Listed below are 18 crystals that contain oxygen together with their bulk modulus and c-axis phonon-limited resistivity at 300 K. These quantities were computed at the PBEsol level, and the unnamed code was used for all calculations.

```
crystal    structure  bulk modulus (GPa)  c-axis phonon-limited resistivity at 300 K (μΩ cm)
BaNaTa2O6     P4/mmm                 200                                               11.95
BaNaNb2O6     P4/mmm                 189                                               13.15
Zr2Hf2O       P4/mmm                 141                                               18.16
CuO         P4_2/mmc                 164                                               22.32
HfTiCO        P4/mmm                 255                                               24.23
IrRuO4       P-42_1m                 293                                               24.32
Hf2CO          P-3m1                 223                                               29.11
ZrHfCO          P3m1                 218                                               29.50
Hf2CO           R-3m                 225                                               38.77
Y2Sc2O        P4/mmm                  74                                               40.58
RuO2          rutile                 285                                               40.61
KSrTi2O6      P4/mmm                 172                                               52.96
NbVCO           P3m1                 268                                               60.25
Sc2AsO          R-3m                 123                                               70.20
TaMoCO          P3m1                 272                                              182.91
PdIrO2          R-3m                 210                                              330.94
SrAgO2        P4/mmm                 106                                              340.98
HfMoCO          P3m1                 265                                              623.99
```

No consistent trend linking the c-axis phonon-limited resistivity at 300 K to the bulk modulus can be identified from the values listed. The highest c-axis phonon-limited resistivity at 300 K in the table is found for HfMoCO (623.99 μΩ cm), and the lowest for BaNaTa2O6 (11.95 μΩ cm).